Calculated values of the band gap, density and mean nearest-neighbour distance for 8 crystals of space group P6_3mc are summarized below. The calculations used PBEsol as implemented in Quantum ESPRESSO 7.5. The mean atomic mass is given for reference and follows from the formula, not from the calculations.

```
crystal  mean atomic mass (u)  band gap (eV)  density (g/cm³)  mean nearest-neighbour distance (Å)
AlB3N4                     14           4.78              3.4                               1.6170
Sc2SeSO                    43           0.36              4.2                               2.3744
Si2GeC3                    27           1.83              4.2                               1.8960
Cd2TeS                     96           0.00              5.4                               2.5991
MgCd4O5                    55           0.00              6.0                               2.1242
HfSi2C3                    45           0.90              6.2                               1.9321
BaPtO3                     76           2.00              8.2                               2.1652
HfC                        95           0.00             11.1                               2.1755
```

The band gap and the mean nearest-neighbour distance broadly move in opposite directions: a larger band gap usually goes with a smaller mean nearest-neighbour distance. Compared with MgCd4O5, Sc2SeSO has a larger band gap (0.36 eV versus 0.00 eV) but a mean nearest-neighbour distance that is larger (2.3744 Å versus 2.1242 Å), contrary to the general tendency.